This table collects shear modulus, elastic constant C12 and longitudinal speed of sound for 11 crystals that contain aluminium, all obtained from MACE-MPA-0 calculations in MACE.

| crystal | structure | shear modulus (GPa) | C12 (GPa) | longitudinal speed of sound (km/s) |
|---|---|---|---|---|
| AlCu2Pt | I-4m2 | 51.99 | 122 | 4.57 |
| Al5P4N | R3m | 39.70 | 78 | 7.97 |
| AlCoRuGe | P4mm | 96.57 | 157 | 6.36 |
| AlRuBi2O6 | P4/mmm | 49.77 | 138 | 5.25 |
| Al2CuRu | P4mm | 83.45 | 101 | 6.24 |
| AlGa3S6 | R3 | 23.28 | 85 | 5.57 |
| AlNiCu2 | R-3m | 58.08 | 94 | 5.43 |
| Al2Co6C | P4/mmm | 87.94 | 103 | 6.65 |
| Al3CoCu | P3m1 | 80.11 | 82 | 7.11 |
| Al4Sb3P | P-43m | 28.82 | 45 | 5.01 |
| AlGaMo6 | Pm-3 | 105.10 | 179 | 6.74 |

AlGaMo6 has the highest elastic constant C12 in the table, 179 GPa, and Al4Sb3P the lowest, 45 GPa. Sorting by elastic constant C12 shows a tendency: a higher elastic constant C12 is usually paired with a higher shear modulus. Compare AlRuBi2O6 and Al2CuRu. The elastic constant C12 is 138 GPa for AlRuBi2O6 and 101 GPa for Al2CuRu, and the shear modulus is 49.77 GPa for AlRuBi2O6 and 83.45 GPa for Al2CuRu. The crystal with the higher elastic constant C12 thus has the lower shear modulus, against the tendency. Likewise, AlCu2Pt and Al3CoCu do not follow the tendency: although the elastic constant C12 of AlCu2Pt (122 GPa) is higher than that of Al3CoCu (82 GPa), the shear modulus of AlCu2Pt (51.99 GPa) is lower than that of Al3CoCu (80.11 GPa). For the 3 crystals that contain ruthenium, the mean elastic constant C12 is 132 GPa, compared with 98 GPa for the others.